### Computed minimum direct gaps of crystals of space group P3m1 that contain carbon

The values of minimum direct gaps shown here for 8 crystals of space group P3m1 that contain carbon come from AM05 calculations carried out in VASP. Before these calculations, all structures had been relaxed using PBE. The mean atomic mass depends only on the formula, so it is not an outcome of the calculations.

```
crystal  mean atomic mass (u)  minimum direct gap (eV)
SiPbC2                     65                    0.317
ZrSi7C8                    24                    1.004
Si7PbC8                    31                    0.835
TiSiC2                     25                    1.305
Si7GeC8                    23                    3.219
HfSi7C8                    29                    1.229
Si7SnC8                    26                    2.444
ZrSiC2                     36                    0.760
```

A larger minimum direct gap tends to go with a lower mean atomic mass, although not in every case. Comparing Si7SnC8 and ZrSi7C8 shows an exception. The minimum direct gap is larger for Si7SnC8 (2.444 eV) than for ZrSi7C8 (1.004 eV). The mean atomic mass, however, is higher for Si7SnC8 (26 u) than for ZrSi7C8 (24 u). The minimum direct gap ranges from 0.317 eV for SiPbC2 up to 3.219 eV for Si7GeC8.